### Data on point defects in crystals that contain aluminium: substitution energy and distance to the site's neighbours

The table below gives the substitution energy and distance to the site's neighbours of 11 point defects in crystals that contain aluminium, calculated with PET-OMat-S in UPET.

| crystal | crystal structure | defect | substitution energy (eV) | mean distance to neighbours (Å) |
|---|---|---|---|---|
| AlB2P3 | P3m1 | Si-doped, cell of 24 atoms | 0.37 | 2.26 |
| AlGa2InP4 | P-42m | Ge-doped, cell of 32 atoms | 1.05 | 2.39 |
| AlCo | CsCl type | Mo-doped, cell of 32 atoms | 1.90 | 2.48 |
| AlCl3 | – | Cd-doped, sheet, cell of 32 atoms | 2.77 | 2.63 |
| AlGa2As3 | Imm2 | Sn-doped, cell of 30 atoms | 0.87 | 2.65 |
| Ba3Al3Ga2 | P6_3/mmc | K-doped, cell of 32 atoms | 1.04 | 3.61 |
| AlGaIn2O6 | R3 | Mg-doped, cell of 40 atoms | 2.05 | 2.11 |
| ScAl | CsCl type | W-doped, cell of 32 atoms | 1.95 | 2.85 |
| Al2S3 | Cc | Cl-doped, cell of 30 atoms | -0.10 | 2.30 |
| AlNi | CsCl type | Ge-doped, cell of 32 atoms | 1.07 | 2.48 |
| Al2GaInN4 | P-42m | Hg-doped, cell of 32 atoms | 5.83 | 2.29 |

No clear pattern links the distance to the site's neighbours to the substitution energy in these data. Each defect is neutral. Its energy is given for exchange of atoms with the pure elements.